## Density of states near the Fermi level and mean nearest-neighbour distance of films with (10-10) faces

The data cover 14 films with (10-10) faces. For each one the table gives the density of states near the Fermi level and mean nearest-neighbour distance. We calculated them with r2SCAN, using the unnamed plane-wave code.

```
crystal             crystal structure                     film  DOS within 0.2 eV of the Fermi level (states/eV per atom)  mean nearest-neighbour distance (Å)
WB3(10-10)                       R-3m                    7.5 Å                                                        0.3                                 1.82
Ti2GaC(10-10)                P6_3/mmc                    5.3 Å                                                        0.8                                 2.22
Mo2C(10-10)                     P-31m                    4.5 Å                                                        0.9                                 2.06
CrAg2O2(10-10)                  P-3m1                    5.0 Å                                                        0.3                                 2.02
Ti3Sn(10-10)                 P6_3/mmc                    5.1 Å                                                        1.7                                 2.75
Fe2Co3Ge(10-10)                 P-3m1                    6.9 Å                                                        0.4                                 2.39
ThRh2(10-10)                 P6_3/mmc                   16.2 Å                                                        0.5                                 2.71
HfGaNi(10-10)                   P-62m                   11.8 Å                                                        0.5                                 2.53
Y(10-10)                          hcp                   15.6 Å                                                        1.8                                 3.51
V2AlC(10-10)                 P6_3/mmc                   10.0 Å                                                        0.7                                 2.16
Ti4Ta(10-10)                        –  13 Å, Ta at the surface                                                        1.3                                 2.71
Ti3Mo3As2N4(10-10)                  –   7 Å, As at the surface                                                        0.6                                 2.17
Ru(10-10)                         hcp                   11.6 Å                                                        1.1                                 2.62
ScAgGe(10-10)                   P-62m                    3.9 Å                                                        0.8                                 2.66
```

- Ti3Sn(10-10) and ThRh2(10-10) are close in mean nearest-neighbour distance, with 2.75 Å and 2.71 Å. Still, their values of density of states near the Fermi level are far apart, 1.7 states/eV per atom and 0.5 states/eV per atom.
- In most cases, the density of states near the Fermi level is higher where the mean nearest-neighbour distance is larger. This is a tendency, not a rule.
- The trend does not hold for ThRh2(10-10) and Mo2C(10-10). Mean nearest-neighbour distance: 2.71 Å for ThRh2(10-10), 2.06 Å for Mo2C(10-10). Density of states near the Fermi level: 0.5 states/eV per atom for ThRh2(10-10), 0.9 states/eV per atom for Mo2C(10-10). So ThRh2(10-10) has the larger mean nearest-neighbour distance, but its density of states near the Fermi level is lower.